## Table of band gaps for crystals of space group P3m1

Calculated band gaps for 9 crystals of space group P3m1. Method: HSEsol. Code: the unnamed code. Before these runs, all structures were relaxed with PBEsol. Mean atomic mass is not a calculated result. It follows from the formula.

```
crystal      band gap (eV)  mean atomic mass (u)
B3AsPN                1.11                  25.4
InB2N3                0.63                  29.7
Zn5CdO6               1.61                  44.6
NaLiS2                2.21                  23.5
MgSiN2                2.85                  20.1
Ga2SbN                0.00                  68.8
Zn5HgTe3Se3           0.38                  95.6
GaBSb2                0.00                  81.0
Ga2InBN4              2.01                  40.1
```

Most crystals here follow one pattern. The higher the mean atomic mass, the smaller the band gap. A few break it. Compare Zn5CdO6 and InB2N3. Zn5CdO6 has the higher mean atomic mass, 44.6 u against 29.7 u. But its band gap is larger, 1.61 eV against 0.63 eV.